The table below lists the minimum direct gap and effective electron mass of 7 crystals of space group R3, calculated with PBE in Quantum ESPRESSO 7.5.

```
crystal    minimum direct gap (eV)  electron mass (mₑ)
YAl3O6                        4.95                0.42
LuY3O6                        4.64                0.48
CsKGeH6O6                     3.91                0.43
AlGaO3                        3.77                0.32
CsKSnH6O6                     3.50                0.45
CsKPbH6O6                     2.11                0.53
MgZnGe2O6                     1.91                0.27
```

Of all entries, MgZnGe2O6 has the smallest effective electron mass at 0.27 mₑ, and CsKPbH6O6 the largest at 0.53 mₑ. In this table, the effective electron mass and the minimum direct gap show no clear relation to each other. The series CsKGeH6O6 0.43 mₑ, CsKSnH6O6 0.45 mₑ, CsKPbH6O6 0.53 mₑ replaces one element by the next heavier one in its group, and the effective electron mass increases each time.